This table gives calculated formation energy and maximum zone-centre phonon frequency without LO shift of 15 crystals of three elements. The calculations were done with LDA in VASP. The mean atomic mass is not a calculated result. It follows from the chemical formula.

| crystal | structure | formation energy (eV/atom) | max. phonon at Γ, no LO shift (cm⁻¹) | mean atomic mass (u) |
|---|---|---|---|---|
| Sc3AlO6 | R-3 | -3.780 | 730 | 25.8 |
| ZrTi4N5 | I4/mmm | -2.136 | 669 | 35.3 |
| TiMnCo2 | Heusler | -0.222 | 272 | 55.2 |
| RbZn2Al2 | I4/mmm | 0.154 | 247 | 54.0 |
| AgBiO2 | P4mm | -0.820 | 389 | 87.2 |
| ZrGeO4 | P-4m2 | -2.725 | 723 | 38.0 |
| CsKO | half-Heusler | -1.253 | 193 | 62.7 |
| Li2P2C | I4/mmm | 0.063 | 1252 | 17.6 |
| BiPS4 | I-4 | -0.311 | 523 | 61.4 |
| YSc5N6 | C2/m | -2.251 | 653 | 33.1 |
| Ag3AuS2 | R32 | -0.040 | 349 | 97.5 |
| Al2CoPt | Heusler | -0.806 | 339 | 77.0 |
| Pb3SeS2 | P-3m1 | -0.585 | 236 | 127.4 |
| Pb5SeS4 | I4/mmm | -0.593 | 220 | 124.3 |
| AlAgGe | half-Heusler | 0.103 | 230 | 69.2 |

The maximum zone-centre phonon frequency without LO shift ranges from 193 cm⁻¹ for CsKO to 1252 cm⁻¹ for Li2P2C. Mean atomic mass and maximum zone-centre phonon frequency without LO shift mostly change in opposite directions, with higher mean atomic masses going along with lower maximum zone-centre phonon frequencies without LO shift. The trend does not always hold. AgBiO2 has a higher mean atomic mass than RbZn2Al2 (87.2 u against 54.0 u), yet its maximum zone-centre phonon frequency without LO shift is higher: 389 cm⁻¹ compared with 247 cm⁻¹.